### Volume per atom, minimum optical phonon frequency and formation energy across crystals that contain tin

Below are calculated values of the volume per atom, minimum optical phonon frequency and formation energy for 7 crystals that contain tin. The method throughout was MACE-MPA-0, run in MACE 0.3.16.

```
crystal	structure	volume per atom (Å³)	min. optical phonon at Γ (cm⁻¹)	formation energy (eV/atom)
Zr2SnPbO6	P4/mmm	14.8	-170.74	-2.48
RuSnPb2O6	Pmm2	13.7	-39.67	-1.27
Zn4SnSe5	R-3m	20.8	-26.72	-0.41
ZnSnBiP	Pmm2	28.6	17.54	0.02
TiSnPb2O6	Amm2	13.8	-69.64	-1.99
SnPb	R-3m	29.9	33.66	0.03
MoSnBr2N2	P-6m2	22.4	-286.99	-0.04
```

- Formation energy runs from -2.48 eV/atom for Zr2SnPbO6 up to 0.03 eV/atom for SnPb.
- Where the volume per atom is larger, the formation energy is mostly higher as well, though not in every case.
- Compare Zr2SnPbO6 and RuSnPb2O6. Although Zr2SnPbO6 has the larger volume per atom (14.8 Å³, with 13.7 Å³ for RuSnPb2O6), its formation energy is lower, at -2.48 eV/atom against -1.27 eV/atom.
- Averaged over the 3 crystals that contain oxygen, the formation energy is -1.91 eV/atom. For the remainder the average is -0.10 eV/atom.

A minus sign on a phonon frequency in this table marks it as imaginary, and a structure with such a frequency is not stable in this form.